Mean nearest-neighbour distance and elastic constant C11 for crystals of four elements

For a first look at crystals of four elements, the table shows the mean nearest-neighbour distance and elastic constant C11 of 7 of them, as calculated with PET-MAD-S 1.6 in UPET 0.3.1.

| crystal | structure | mean nearest-neighbour distance (Å) | C11 (GPa) |
|---|---|---|---|
| TiCu2WO6 | R-3 | 1.9467 | 344 |
| ZrNbRuC | P-6m2 | 2.3668 | 352 |
| AlGa3SbP5 | R3m | 2.3831 | 115 |
| TiZnCu2Se4 | I-42m | 2.4174 | 83 |
| Cs2TeBrF6 | Fm-3m | 2.4176 | 26 |
| Mg2Cd2HgSe5 | P3m1 | 2.6184 | 71 |
| Na4MgTe2Br2 | I4/mmm | 2.8341 | 58 |

The mean nearest-neighbour distance and the elastic constant C11 tend to move in opposite directions: where the mean nearest-neighbour distance is larger, the elastic constant C11 is mostly lower. The trend is not followed by ZrNbRuC and TiCu2WO6. The mean nearest-neighbour distance of ZrNbRuC is larger (2.3668 Å, against 1.9467 Å for TiCu2WO6), while the elastic constant C11 of ZrNbRuC, at 352 GPa, is higher than the 344 GPa of TiCu2WO6. ZrNbRuC and AlGa3SbP5 have nearly the same mean nearest-neighbour distance (2.3668 Å and 2.3831 Å), but clearly different values of the elastic constant C11: 352 GPa and 115 GPa. Of all the crystals in the table, Na4MgTe2Br2 has the largest mean nearest-neighbour distance, 2.8341 Å, and TiCu2WO6 has the smallest, 1.9467 Å.